The table below covers 6 films that contain lead. Its columns give the minimum direct gap, electron affinity and ionisation energy. None of these values was measured. They come from rSCAN calculations in VASP 6.6.1. The geometry of each crystal was relaxed earlier, using PBE.

| crystal | crystal structure | film | minimum direct gap (eV) | electron affinity (eV) | ionisation energy (eV) |
|---|---|---|---|---|---|
| BaPbSeS(11-20) | R3m | 9.0 Å | 2.43 | 2.122 | 4.3 |
| PbS(110) | rock salt | 10.6 Å | 0.29 | 4.297 | 4.5 |
| SiPbC2(11-20) | P3m1 | 5.1 Å | 0.55 | 4.382 | 4.8 |
| Pb5SeS4(010) | C2/m | 8.6 Å | 1.69 | 3.308 | 4.9 |
| Pb5Se4S(100) | Immm | 8.7 Å | 1.38 | 3.646 | 5.0 |
| PbSe(110) | rock salt | 4.4 Å | 2.00 | 3.243 | 5.1 |

Crystals with a larger electron affinity tend to have a smaller minimum direct gap. SiPbC2(11-20) and PbS(110) break the pattern. SiPbC2(11-20) has the larger electron affinity, at 4.382 eV against 4.297 eV. Its minimum direct gap, 0.55 eV, is larger than the 0.29 eV of PbS(110). BaPbSeS(11-20) has the largest minimum direct gap in the table, at 2.43 eV. PbS(110) has the smallest minimum direct gap, at 0.29 eV.